# Calculated Poisson's ratio, lattice parameter a and Debye temperature, crystals of space group Pmc2_1 that contain platinum

Below are 9 crystals of space group Pmc2_1 that contain platinum with their Poisson's ratio, lattice parameter a and Debye temperature. All values are calculated: MACE-MPA-0, run in MACE 0.3.16.

| crystal | Poisson's ratio | a (Å) | elastic Debye temperature (K) |
|---|---|---|---|
| VPt2Si3 | 0.307 | 3.45 | 376.69 |
| PdPtSiGe | 0.344 | 3.59 | 289.73 |
| CoPtSiGe | 0.311 | 3.43 | 371.17 |
| ScTaGa2Pt2 | 0.347 | 4.06 | 279.01 |
| Pt2SiGe | 0.357 | 3.68 | 269.76 |
| PdPt3Si4 | 0.336 | 3.56 | 329.34 |
| CoPtSi2 | 0.303 | 3.41 | 416.48 |
| PdPtGe2 | 0.351 | 3.70 | 255.31 |
| NiPtSiGe | 0.316 | 3.52 | 341.11 |

Of all entries, ScTaGa2Pt2 has the largest lattice parameter a (4.06 Å) and CoPtSi2 the smallest (3.41 Å). The lattice parameter a and the Debye temperature tend to move in opposite directions here. Compare VPt2Si3 and CoPtSiGe. The lattice parameter a of VPt2Si3 is larger (3.45 Å against 3.43 Å), but its Debye temperature, 376.69 K, is higher than that of CoPtSiGe, 371.17 K.